# Computed density of states near the Fermi level and work function, films that contain palladium

I ran PBEsol calculations in CP2K 2026.2 for 13 films that contain palladium and collected their density of states near the Fermi level and work function in the table below. Structure relaxation was done earlier, with r2SCAN.

\begin{tabular}{lrrrr}
\hline
crystal & crystal structure & film & DOS within 0.2 eV of the Fermi level (states/eV per atom) & work function (eV) \\
\hline
Pd5PtSi3(010) & Amm2 & 22.2 Å & 0.215 & 4.75 \\
PdRuSiGe(100) & P2\_1 & 14.4 Å & 0.295 & 4.42 \\
PdIrGe2(010) & Pmc2\_1 & 6.2 Å & 0.330 & 4.47 \\
NiPdGe2(010) & P2\_1/m & 5.3 Å & 0.413 & 4.46 \\
Ag3Pd(11-20) & P-6m2 & 4.2 Å & 0.444 & 4.51 \\
Co2PdSi6(10-10) & P-3m1 & 6.5 Å & 0.471 & 4.95 \\
NiPdSiGe(010) & Pmc2\_1 & 11.8 Å & 0.478 & 4.29 \\
PdTe(10-10) & NiAs type & 10.8 Å & 0.480 & 4.73 \\
AuPd2Te6(10-10) & P-31m & 12.3 Å & 0.529 & 4.79 \\
Ag2Pd3Sn(010) & C2/m & 4.2 Å & 0.533 & 4.75 \\
SrPdP(11-20) & P6\_3/mmc & 10.2 Å & 0.720 & 3.66 \\
LaPd2Ge2(100) & I4/mmm & 4.3 Å & 0.769 & 3.89 \\
MgPd2Pt5(100) & I4/mmm & 7.8 Å & 1.197 & 5.26 \\
\hline
\end{tabular}

There is no clear tendency linking density of states near the Fermi level and work function among these entries. Averaged over the 4 crystals that contain silicon, the density of states near the Fermi level is 0.365 states/eV per atom. For the rest it is 0.602 states/eV per atom. I get the highest density of states near the Fermi level for MgPd2Pt5(100), at 1.197 states/eV per atom, and the lowest density of states near the Fermi level for Pd5PtSi3(010), at 0.215 states/eV per atom.